## Crystals of three elements: maximum zone-centre phonon frequency without LO shift, volume per atom and formation energy

Here are 14 crystals of three elements with their maximum zone-centre phonon frequency without LO shift, volume per atom and formation energy. The values come from PBEsol calculations run in VASP.

```
crystal   structure  max. phonon at Γ, no LO shift (cm⁻¹)  volume per atom (Å³)  formation energy (eV/atom)
CaAs2C         R-3m                                1104.7                 29.37                      0.3133
Ta3SiC4       P-43m                                 721.8                 13.02                      0.1402
Ga4Sb3N       P-43m                                 409.6                 23.30                      0.0444
Al4CuRu      P4/mmm                                 397.1                 16.37                     -0.2727
NbAg3Se4      P-43m                                 282.4                 28.14                     -0.3860
SrAlP        P4/nmm                                 452.1                 26.10                     -0.6196
LiPd2Sn     Heusler                                 359.6                 15.28                     -0.6640
TaAlIr2      P4/mmm                                 360.7                 14.50                     -0.8272
K2OsBr6       Fm-3m                                 226.2                 29.53                     -1.0162
AlH2F        P4/mmm                                1944.1                 10.47                     -1.1583
Na6CdI8       Fm-3m                                 176.8                 34.45                     -1.2801
LiHF2          R-3m                                1773.5                  8.41                     -2.3789
Mg2GeO4       P-3m1                                 771.9                 11.01                     -2.3875
HfMoO5           Pm                                 870.2                 13.42                     -2.5919
```

Maximum zone-centre phonon frequency without LO shift and volume per atom tend to move in opposite directions here. The crystals with a higher maximum zone-centre phonon frequency without LO shift mostly show a smaller volume per atom. This does not hold for CaAs2C and TaAlIr2, though: the maximum zone-centre phonon frequency without LO shift of CaAs2C is higher (1104.7 cm⁻¹ compared with 360.7 cm⁻¹), yet its volume per atom is larger than that of TaAlIr2 (29.37 Å³ compared with 14.50 Å³). AlH2F has the highest maximum zone-centre phonon frequency without LO shift in the table at 1944.1 cm⁻¹, and Na6CdI8 the lowest at 176.8 cm⁻¹.